Crystals that contain silver: calculated Fermi velocity and density of states near the Fermi level

Listed below are 15 crystals that contain silver together with their Fermi velocity and density of states near the Fermi level, as calculated with LDA using Quantum ESPRESSO. The structures were taken from an earlier relaxation with PBE. Unlike the other columns, the mean atomic mass is obtained from the formula rather than from the calculations.

| crystal | structure | mean Fermi velocity (×10⁵ m/s) | mean atomic mass (u) | DOS within 0.2 eV of the Fermi level (states/eV per atom) |
|---|---|---|---|---|
| CdAg2Pb | Pmm2 | 8.658 | 133.84 | 0.317 |
| LaNiAg | P-6m2 | 3.548 | 101.82 | 0.694 |
| AgPb | CsCl type | 10.600 | 157.53 | 0.382 |
| LiLaAg | P-6m2 | 3.156 | 84.57 | 0.967 |
| Ag3Sn | Cu3Au type | 11.255 | 110.58 | 0.314 |
| NiAgAsCl | R3m | 3.262 | 69.23 | 0.619 |
| LaAgAu | P-6m2 | 4.472 | 147.92 | 0.802 |
| LaCuAg | P-6m2 | 4.883 | 103.44 | 0.707 |
| CuAgAu2 | P4/mmm | 10.576 | 141.34 | 0.294 |
| NiCu2Ag | P2/m | 4.819 | 73.41 | 0.541 |
| ScAg | CsCl type | 4.192 | 76.41 | 0.877 |
| Cd2CuAg | P4/mmm | 11.910 | 99.06 | 0.276 |
| LaZnAg | P-6m2 | 3.996 | 104.05 | 0.756 |
| Mg2CuAg | P4/mmm | 11.097 | 55.01 | 0.296 |
| Zn2CuAg | P4/mmm | 11.975 | 75.54 | 0.255 |

- Among these crystals, Zn2CuAg has the highest Fermi velocity, at 11.975 ×10⁵ m/s, and LiLaAg the lowest, at 3.156 ×10⁵ m/s.
- The table shows a tendency for the Fermi velocity to be lower in crystals whose density of states near the Fermi level is higher.
- The comparison of LaAgAu with NiAgAsCl departs from the trend: the density of states near the Fermi level is 0.802 states/eV per atom for LaAgAu and 0.619 states/eV per atom for NiAgAsCl, but the Fermi velocity is 4.472 ×10⁵ m/s and 3.262 ×10⁵ m/s, so LaAgAu has the higher value.
- Likewise, Ag3Sn has a higher density of states near the Fermi level than CuAgAu2 (0.314 states/eV per atom versus 0.294 states/eV per atom), while its Fermi velocity is higher, at 11.255 ×10⁵ m/s against 10.576 ×10⁵ m/s.
- Splitting the table by whether the crystals contain lanthanum gives a mean Fermi velocity of 4.011 ×10⁵ m/s for those 5 and 8.834 ×10⁵ m/s for the rest.